## Computed values of elastic constant C12, elastic constant C11 and Poisson's ratio for crystals that contain cobalt

For each of 13 crystals that contain cobalt, we calculated the elastic constant C12, elastic constant C11 and Poisson's ratio with SevenNet-l3i5, using SevenNet 0.13.0, and the results are collected in the table below. Whether all of these crystals can be made is not something these calculations can answer. Some of them exist only on paper.

```
crystal          structure  C12 (GPa)  C11 (GPa)  Poisson's ratio
Co2O3                 R-3c     464.47     545.91           0.4400
Co2Ni2RuSi10           R3m     145.38     203.92           0.4225
TaCoSi        half-Heusler     146.53     226.91           0.4130
TaCo6W               P-6m2     249.54     402.70           0.3790
TaVCo6               P-6m2     209.75     345.94           0.3729
ZrNb2Co7Mo3            R3m     175.64     318.94           0.3658
TiAlCo2             P4/mmm     131.87     272.71           0.3615
Mg11Co2              I-43m      30.63      76.77           0.3449
Zr3Co3SiGe2            P-6     113.22     216.23           0.3395
Co2NiAg             I4/mmm     179.26     236.15           0.3395
Fe3Co4Ni             P-6m2     176.44     280.61           0.3350
FeCo             CsCl type      63.28      75.96           0.2739
Li11Co2              I-43m      12.66      45.02           0.2469
```

The elastic constant C12 ranges from 12.66 GPa for Li11Co2 up to 464.47 GPa for Co2O3. The elastic constant C12 follows the elastic constant C11 fairly well here. In most pairs of crystals, the one with the higher elastic constant C11 also has the higher elastic constant C12. One exception is worth pointing out: ZrNb2Co7Mo3 has a higher elastic constant C11 than Co2NiAg (318.94 GPa against 236.15 GPa), but its elastic constant C12 is lower, 175.64 GPa compared with 179.26 GPa.